Densities of states near the Fermi level, computed for crystals that contain manganese

Calculations with PBEsol in GPAW gave the densities of states near the Fermi level of 17 crystals that contain manganese shown in the table. The calculations use structures previously relaxed with PBE. Unlike the other columns, mean atomic mass does not come from the calculations but from the formula.

```json
[
  {"crystal": "MnFePt2", "structure": "Pmmm", "mean atomic mass (u)": 125.2, "DOS within 0.2 eV of the Fermi level (states/eV per atom)": 0.897},
  {"crystal": "Mn2CdHg", "structure": "Heusler", "mean atomic mass (u)": 105.7, "DOS within 0.2 eV of the Fermi level (states/eV per atom)": 0.566},
  {"crystal": "Mn2GaAg4Pb", "structure": "R-3m", "mean atomic mass (u)": 102.3, "DOS within 0.2 eV of the Fermi level (states/eV per atom)": 0.360},
  {"crystal": "MnTlNi2", "structure": "Heusler", "mean atomic mass (u)": 94.2, "DOS within 0.2 eV of the Fermi level (states/eV per atom)": 0.707},
  {"crystal": "MnCoNiPt", "structure": "P4mm", "mean atomic mass (u)": 91.9, "DOS within 0.2 eV of the Fermi level (states/eV per atom)": 1.455},
  {"crystal": "MnTe", "structure": "NiAs type", "mean atomic mass (u)": 91.3, "DOS within 0.2 eV of the Fermi level (states/eV per atom)": 0.146},
  {"crystal": "Mn3FeSb4", "structure": "P2/m", "mean atomic mass (u)": 88.5, "DOS within 0.2 eV of the Fermi level (states/eV per atom)": 0.880},
  {"crystal": "MnFe4Ni3Pt2", "structure": "Pm", "mean atomic mass (u)": 84.5, "DOS within 0.2 eV of the Fermi level (states/eV per atom)": 0.745},
  {"crystal": "MnSnSe3", "structure": "R3", "mean atomic mass (u)": 82.1, "DOS within 0.2 eV of the Fermi level (states/eV per atom)": 0.409},
  {"crystal": "Mn2CdFe4Pb", "structure": "R-3m", "mean atomic mass (u)": 81.6, "DOS within 0.2 eV of the Fermi level (states/eV per atom)": 1.226},
  {"crystal": "Mn2CoPd", "structure": "P4/mmm", "mean atomic mass (u)": 68.8, "DOS within 0.2 eV of the Fermi level (states/eV per atom)": 0.530},
  {"crystal": "Mn2Fe2Ni3Pd", "structure": "Pmmm", "mean atomic mass (u)": 63.0, "DOS within 0.2 eV of the Fermi level (states/eV per atom)": 1.109},
  {"crystal": "MnGa", "structure": "P4/mmm", "mean atomic mass (u)": 62.3, "DOS within 0.2 eV of the Fermi level (states/eV per atom)": 0.488},
  {"crystal": "CsLuMn2O6", "structure": "P-6m2", "mean atomic mass (u)": 51.4, "DOS within 0.2 eV of the Fermi level (states/eV per atom)": 0.208},
  {"crystal": "MnMo3N4", "structure": "P2/m", "mean atomic mass (u)": 49.9, "DOS within 0.2 eV of the Fermi level (states/eV per atom)": 0.576},
  {"crystal": "Mn3GaC", "structure": "Pm-3m", "mean atomic mass (u)": 49.3, "DOS within 0.2 eV of the Fermi level (states/eV per atom)": 0.744},
  {"crystal": "Mn2HN", "structure": "R-3m", "mean atomic mass (u)": 31.2, "DOS within 0.2 eV of the Fermi level (states/eV per atom)": 0.477}
]
```

Among the crystals listed, density of states near the Fermi level is highest for MnCoNiPt and lowest for MnTe, with 1.455 states/eV per atom and 0.146 states/eV per atom respectively. Mean atomic mass and density of states near the Fermi level show no clear relation in this table. Mean density of states near the Fermi level: 1.032 states/eV per atom for the 3 crystals that contain platinum, 0.602 states/eV per atom for the rest.